The table lists the density of states near the Fermi level, mean nearest-neighbour distance and formation energy of 11 crystals that contain indium, calculated with LDA in VASP. The column for mean atomic mass follows from the formula of each crystal and does not depend on the calculations.

```json
[
  {"crystal": "Al3InC3", "structure": "P-6m2", "DOS within 0.2 eV of the Fermi level (states/eV per atom)": 0.272, "mean atomic mass (u)": 33, "mean nearest-neighbour distance (Å)": 2.005, "formation energy (eV/atom)": 0.31},
  {"crystal": "AlInO3", "structure": "cubic perovskite", "DOS within 0.2 eV of the Fermi level (states/eV per atom)": 0.248, "mean atomic mass (u)": 38, "mean nearest-neighbour distance (Å)": 1.974, "formation energy (eV/atom)": -2.25},
  {"crystal": "In2CdSnO6", "structure": "P-6m2", "DOS within 0.2 eV of the Fermi level (states/eV per atom)": 0.099, "mean atomic mass (u)": 56, "mean nearest-neighbour distance (Å)": 2.062, "formation energy (eV/atom)": -1.62},
  {"crystal": "Ga5InP4", "structure": "R3m", "DOS within 0.2 eV of the Fermi level (states/eV per atom)": 0.065, "mean atomic mass (u)": 59, "mean nearest-neighbour distance (Å)": 2.353, "formation energy (eV/atom)": -0.28},
  {"crystal": "Ga2InAs2N", "structure": "P3m1", "DOS within 0.2 eV of the Fermi level (states/eV per atom)": 0.116, "mean atomic mass (u)": 70, "mean nearest-neighbour distance (Å)": 2.236, "formation energy (eV/atom)": -0.05},
  {"crystal": "ZrInNi2", "structure": "P6_3/mmc", "DOS within 0.2 eV of the Fermi level (states/eV per atom)": 0.658, "mean atomic mass (u)": 81, "mean nearest-neighbour distance (Å)": 2.544, "formation energy (eV/atom)": -0.47},
  {"crystal": "In2Cu3Ag3", "structure": "Pmm2", "DOS within 0.2 eV of the Fermi level (states/eV per atom)": 0.316, "mean atomic mass (u)": 93, "mean nearest-neighbour distance (Å)": 2.687, "formation energy (eV/atom)": 0.01},
  {"crystal": "In3Cu3Sb2", "structure": "Pmm2", "DOS within 0.2 eV of the Fermi level (states/eV per atom)": 0.430, "mean atomic mass (u)": 97, "mean nearest-neighbour distance (Å)": 2.654, "formation energy (eV/atom)": 0.12},
  {"crystal": "GaInSb2", "structure": "R3m", "DOS within 0.2 eV of the Fermi level (states/eV per atom)": 0.026, "mean atomic mass (u)": 107, "mean nearest-neighbour distance (Å)": 2.670, "formation energy (eV/atom)": -0.08},
  {"crystal": "YInPt", "structure": "P-62m", "DOS within 0.2 eV of the Fermi level (states/eV per atom)": 0.658, "mean atomic mass (u)": 133, "mean nearest-neighbour distance (Å)": 2.828, "formation energy (eV/atom)": -1.06},
  {"crystal": "InAgAu3", "structure": "P3m1", "DOS within 0.2 eV of the Fermi level (states/eV per atom)": 0.322, "mean atomic mass (u)": 163, "mean nearest-neighbour distance (Å)": 2.703, "formation energy (eV/atom)": -0.04}
]
```

The mean nearest-neighbour distance of YInPt, 2.828 Å, is the largest value in the table, and that of AlInO3, 1.974 Å, is the smallest. Crystals with a higher mean atomic mass mostly have a larger mean nearest-neighbour distance as well. AlInO3 and Al3InC3 break the pattern. The mean atomic mass is 38 u for AlInO3 and 33 u for Al3InC3, yet the mean nearest-neighbour distance of AlInO3, 1.974 Å, is smaller than the 2.005 Å of Al3InC3.